## A table of minimum direct gaps for crystals of space group P6_3mc that contain selenium

For 7 crystals of space group P6_3mc that contain selenium, the minimum direct gaps were calculated with LDA in GPAW 26.7.0, and the table gathers the results. These calculations start from structures that had already been relaxed with r2SCAN+D3(BJ). The mean atomic mass column is read off the formula, not computed in the runs.

| crystal | mean atomic mass (u) | minimum direct gap (eV) |
|---|---|---|
| MoTeSe | 100.8 | 1.211 |
| WTeSe | 130.1 | 1.277 |
| SnSeS | 76.6 | 0.902 |
| MoSeS | 69.0 | 1.510 |
| WSeS | 98.3 | 1.648 |
| GaSe | 74.3 | 0.728 |
| In2SeS | 85.2 | 0.421 |

There is no obvious trend linking mean atomic mass to minimum direct gap among these crystals. Across the table, minimum direct gaps run from 0.421 eV for In2SeS to 1.648 eV for WSeS.